**Calculated lattice parameter c and bulk modulus for crystals of the NiAs type**

The table lists lattice parameter c and bulk modulus for 13 crystals of the NiAs type. All values were calculated with PET-OMAD-S in UPET 0.3.1.

```
crystal,c (Å),bulk modulus (GPa)
PtSi,5.28,184.5
InAu,5.50,82.5
IrPb,5.61,137.5
GaSb,6.73,62.8
CdO,5.73,133.2
SiSn,6.92,67.0
GaN,5.04,214.8
BiSb,7.74,47.5
TiS,6.41,138.2
PdGe,5.53,134.2
TiAs,6.24,117.1
GaAs,6.28,75.9
ScS,6.34,97.2
```

As a rule, a larger lattice parameter c comes with a lower bulk modulus. The rule is not strict. TiS and InAu are one exception. The lattice parameter c of TiS is larger (6.41 Å against 5.50 Å). But its bulk modulus is higher (138.2 GPa against 82.5 GPa). GaN has the highest bulk modulus, at 214.8 GPa. BiSb has the lowest, at 47.5 GPa.